This data set lists the surface energy, band gap, ionisation energy and electron affinity of 15 films with (100) faces that contain oxygen. All values were calculated with PBEsol in GPAW.

```
crystal         crystal structure    film  surface energy (J/m²)  band gap (eV)  ionisation energy (eV)  electron affinity (eV)
ScAlO3(100)                  C2/m   6.2 Å                  0.591           4.48                    6.63                     2.2
SrHfO3(100)                I4/mcm  11.4 Å                  1.323           3.97                    6.06                     2.2
BaSrHf2O6(100)              I-42m   5.8 Å                  1.143           3.58                    4.96                     1.4
Ta2ZnO6(100)             P4_2/mnm   4.7 Å                  0.993           3.48                    7.60                     4.1
BaTa2O6(100)                 Pbam   6.1 Å                  0.880           2.82                    5.69                     2.9
Sr2MgWO6(100)                I4/m   5.6 Å                  1.141           2.71                    4.94                     2.2
ScNbO4(100)                Pmn2_1   8.5 Å                  1.160           2.49                    5.82                     3.3
NaNO2(100)                   Imm2   8.9 Å                  0.193           2.24                    5.40                     3.2
MgZnO2(100)                Pmn2_1   6.5 Å                  1.234           2.23                    5.79                     3.6
HfTiO4(100)                  C2/m  15.0 Å                  1.272           1.96                    6.05                     4.1
BaSrTiO4(100)                I4mm   5.9 Å                  1.084           1.78                    3.63                     1.8
SnO2(100)                  rutile  11.9 Å                  1.298           1.54                    8.07                     6.5
HfSnO4(100)                  Cmmm  13.6 Å                  1.055           1.49                    7.57                     6.1
ZnCdO2(100)                Pmn2_1   5.1 Å                  0.911           1.01                    5.81                     4.8
SiGeO4(100)                  C2/m  13.1 Å                  1.893           0.38                    6.41                     6.0
```

There is a broad tendency for a higher ionisation energy to go with a larger electron affinity. The trend does not hold for ScAlO3(100) and MgZnO2(100). Although ScAlO3(100) has the higher ionisation energy of the two (6.63 eV versus 5.79 eV), its electron affinity of 2.2 eV is smaller than that of MgZnO2(100) (3.6 eV). Averaged over the 3 entries that contain barium, the ionisation energy is 4.76 eV, compared with 6.35 eV for the rest.